Table: formation energy, minimum optical phonon frequency and band gap of crystals that contain sodium

Calculated formation energy, minimum optical phonon frequency and band gap for 9 crystals that contain sodium are tabulated here. Method: PBE+D3(BJ), program: GPAW 26.7.0.

| crystal | structure | formation energy (eV/atom) | min. optical phonon at Γ (cm⁻¹) | band gap (eV) |
|---|---|---|---|---|
| Na2CaH2Cl2 | P4/mmm | -1.176 | -334.4 | 2.7 |
| Na5PH2 | P4/mmm | -0.194 | 109.8 | 0.5 |
| NaGe3 | Cu3Au type | 0.056 | -59.9 | 0.0 |
| Na4SrS2F2 | P4/mmm | -1.846 | -30.2 | 1.8 |
| NaZn3 | Cu3Au type | 0.133 | 83.7 | 0.0 |
| NaPb3 | Cu3Au type | -0.145 | 52.1 | 0.0 |
| Na3HI2 | P4/mmm | -0.977 | -144.2 | 3.7 |
| Na4SrSe2F2 | P4/mmm | -1.763 | -25.8 | 1.4 |
| NaGaTeSe | P-6m2 | -0.165 | -46.2 | 0.0 |

In most cases a larger band gap comes with a lower formation energy. Not every pair follows this. For Na3HI2 the band gap is 3.7 eV, for Na4SrS2F2 it is 1.8 eV, yet the formation energy of Na3HI2, at -0.977 eV/atom, is higher than the -1.846 eV/atom of Na4SrS2F2. NaZn3 has the highest formation energy (0.133 eV/atom), Na4SrS2F2 the lowest (-1.846 eV/atom).

Any frequency listed below zero is imaginary, which means this form of the structure is not stable.